Calculations with PBE, carried out in CP2K 2026.2, yielded the density of states near the Fermi level and formation energy of the 20 crystals of space group F222 shown in the table. Unlike the other columns, the mean atomic mass is derived directly from the formula rather than calculated.

```
crystal     DOS within 0.2 eV of the Fermi level (states/eV per atom)  formation energy (eV/atom)  mean atomic mass (u)
Ta2Si3Ge                                                         0.61                       0.237                 86.46
GeSn                                                             0.48                       0.201                 95.67
TaNiSi2Ge2                                                       0.61                       0.051                 73.51
VNiSi2Ge2                                                        0.81                       0.047                 51.84
HfNiSi2Ge2                                                       0.57                      −0.049                 73.10
ZrNiSi2Ge2                                                       0.59                      −0.087                 58.56
TaNiSi4                                                          0.66                      −0.088                 58.66
NbNiSi4                                                          0.70                      −0.127                 43.99
TiNiSi4                                                          0.60                      −0.208                 36.48
TaSiGe                                                           0.33                      −0.244                 93.89
VSiGe                                                            0.61                      −0.250                 50.55
TiNbGe4                                                          0.35                      −0.343                 71.88
HfNbGe4                                                          0.32                      −0.378                 93.65
TiWSi4                                                           0.33                      −0.420                 57.34
HfTiSi2Ge2                                                       0.36                      −0.427                 71.30
ZrTaSi4                                                          0.23                      −0.495                 64.09
HfTaSi4                                                          0.23                      −0.497                 78.63
TiVSi4                                                           0.33                      −0.503                 35.19
HfTiSi4                                                          0.35                      −0.518                 56.45
ZrTiSi4                                                          0.36                      −0.526                 41.91
```

With 0.237 eV/atom, the formation energy of Ta2Si3Ge is the highest in the table. That of ZrTiSi4, −0.526 eV/atom, is the lowest. As a rule, crystals whose density of states near the Fermi level is higher also have a higher formation energy. An exception is formed by ZrTiSi4 and HfNbGe4: ZrTiSi4 has the higher density of states near the Fermi level (0.36 states/eV per atom against 0.32 states/eV per atom), yet its formation energy is lower (−0.526 eV/atom against −0.378 eV/atom). A further exception is formed by NbNiSi4 and GeSn: NbNiSi4 has the higher density of states near the Fermi level of the two (0.70 states/eV per atom against 0.48 states/eV per atom), yet its formation energy is lower than that of GeSn (−0.127 eV/atom against 0.201 eV/atom). Ta2Si3Ge and TiNiSi4 are nearly alike in density of states near the Fermi level (0.61 states/eV per atom and 0.60 states/eV per atom) yet differ clearly in formation energy (0.237 eV/atom and −0.208 eV/atom). Averaged over the 7 crystals that contain titanium, the formation energy is −0.421 eV/atom, compared with −0.129 eV/atom for the rest of the table.